**Crystals that contain tellurium: band gap and effective electron mass**

For 10 crystals that contain tellurium, the table gives band gap and effective electron mass. The values come from LAK calculations run in VASP. Geometries come from a prior relaxation with PBEsol. Only the mean atomic mass is not calculated. It is fixed by the formula.

```
crystal      structure  band gap (eV)  electron mass (mₑ)  mean atomic mass (u)
Cd5HgTe6          P3m1           0.85                0.08                127.35
Cd5HgTeSe5        P3m1           0.31                0.08                107.09
Cd3HgTe2S2          Cm           0.60                0.09                107.14
SnPb4TeSe4         R3m           0.67                0.16                139.10
Mg3HgTe3S         Pmm2           1.78                0.23                 86.05
CaMgTe2           P3m1           3.06                0.24                 79.90
Mg3CdTe2SeS       Pmm2           2.30                0.25                 68.94
Mg4Te2SeS         Pmm2           2.63                0.29                 57.93
In2Sb2Te3S3         Cm           0.84                0.32                 95.21
Be3CdTe4            Cm           2.18                0.47                 81.23
```

- On the whole, mean atomic mass runs against band gap: where the band gap is larger, the mean atomic mass tends to be lower.
- Compare Cd5HgTe6 with Cd5HgTeSe5. Cd5HgTe6 has the larger band gap, 0.85 eV against 0.31 eV, and still its mean atomic mass of 127.35 u is higher than the 107.09 u of Cd5HgTeSe5.
- At the top of the range in band gap stands CaMgTe2 with 3.06 eV. At the bottom stands Cd5HgTeSe5 with 0.31 eV.